# Computed mean nearest-neighbour distance and density, crystals that contain nitrogen

We calculate the mean nearest-neighbour distance and density of 14 crystals that contain nitrogen with PBE, using SIESTA, and collect the results in the table below. The mean atomic mass needs no calculation, since the formula fixes it.

| crystal | structure | mean nearest-neighbour distance (Å) | mean atomic mass (u) | density (g/cm³) |
|---|---|---|---|---|
| Ta3Nb3C4N2 | Pm | 2.127 | 74.80 | 10.3 |
| Ti3MoCN | Imm2 | 2.048 | 44.26 | 5.7 |
| VMoN2 | P3m1 | 2.111 | 43.73 | 7.7 |
| Zr3Si3N8 | P-6 | 1.850 | 33.57 | 4.0 |
| YGaInN3 | I4mm | 2.154 | 52.58 | 6.7 |
| Nb4CN4 | I4/m | 2.117 | 48.85 | 6.9 |
| CsKINO8 | I-4m2 | 1.851 | 36.74 | 3.1 |
| MoN | NiAs type | 2.181 | 54.98 | 8.9 |
| LuN | P6_3/mmc | 2.268 | 94.49 | 9.8 |
| Sc5AlN6 | C2/m | 2.205 | 27.98 | 4.2 |
| TiMoN | I-4m2 | 2.095 | 52.61 | 7.2 |
| Hf3Nb5C2N6 | Amm2 | 2.211 | 69.25 | 10.1 |
| HfMo2N3 | P-3m1 | 2.195 | 68.74 | 10.6 |
| ZrHf2C2N | P-3m1 | 2.297 | 81.04 | 10.7 |

As a rule, where the density is higher, the mean nearest-neighbour distance is larger too. The tendency does not hold for VMoN2 and Sc5AlN6. With 7.7 g/cm³ against 4.2 g/cm³, VMoN2 has the higher density, yet its mean nearest-neighbour distance (2.111 Å) is smaller than that of Sc5AlN6 (2.205 Å). HfMo2N3 and LuN likewise go against it. With 10.6 g/cm³, HfMo2N3 has a higher density than LuN with 9.8 g/cm³, yet the mean nearest-neighbour distance of HfMo2N3 (2.195 Å) is smaller than that of LuN (2.268 Å).